For 9 crystals that contain boron, effective electron mass and effective hole mass were calculated with r2SCAN in the unnamed plane-wave code. The table sums up what came out.

```
crystal       structure  electron mass (mₑ)  hole mass (mₑ)
Sc3BN4           Cmc2_1                 0.7           1.110
BaSc2B2O7           R32                 0.6           2.475
LiAgB2Te4           I-4                 0.6           0.312
Al2GaB2N5           R3m                 0.4           0.677
Sc3BN4             R-3m                 0.3           0.448
GaB5P6             P31m                 0.3           0.321
Ga7BP8               Pm                 0.3           0.297
Al2GaB3As6         P3m1                 0.2           0.255
Al2InB3SbAs5         Cm                 0.1           0.202
```

In most cases a larger effective hole mass goes along with a larger effective electron mass. Compare Sc3BN4 (R-3m) with LiAgB2Te4: Sc3BN4 (R-3m) has the larger effective hole mass, 0.448 mₑ against 0.312 mₑ, and still its effective electron mass is smaller, 0.3 mₑ against 0.6 mₑ.